### Calculated minimum direct gap, ionisation energy and electron affinity of films with (010) faces

The table lists the minimum direct gap, ionisation energy and electron affinity of 10 films with (010) faces, all calculated with WC in SIESTA. The structures we use had previously been relaxed with a different method, PBE.

```
crystal         crystal structure    film  minimum direct gap (eV)  ionisation energy (eV)  electron affinity (eV)
SiGeO4(010)                    Pc  21.4 Å                    2.863                     7.9                    5.04
CsPbI3(010)                  Pnma   7.3 Å                    2.800                     6.0                    3.23
ZnBi(010)                    Pbca   4.1 Å                    1.179                     4.2                    3.31
LaSi(010)                    Pnma   4.0 Å                    0.332                     2.2                    1.95
NaCuO2(010)                  C2/m   8.3 Å                    0.519                     4.0                    3.53
Ga3AlN4(010)                   Cm   8.0 Å                    1.857                     5.7                    3.88
Bi4PClO4(010)                C2/m   3.9 Å                    1.204                     4.6                    3.44
HfTiO4(010)                P2_1/m   7.3 Å                    3.494                     7.3                    3.95
Mg2ZnCdO4(010)                 Cm   5.1 Å                    1.735                     5.3                    3.56
AlGaInP3(010)                  Cm   6.0 Å                    0.831                     5.4                    4.75
```

A larger minimum direct gap usually goes with a higher ionisation energy, although the trend is not strict. Compare Bi4PClO4(010) with AlGaInP3(010): the minimum direct gap of Bi4PClO4(010), 1.204 eV, exceeds that of AlGaInP3(010), 0.831 eV, yet the ionisation energy of Bi4PClO4(010), 4.6 eV, is lower than the 5.4 eV of AlGaInP3(010).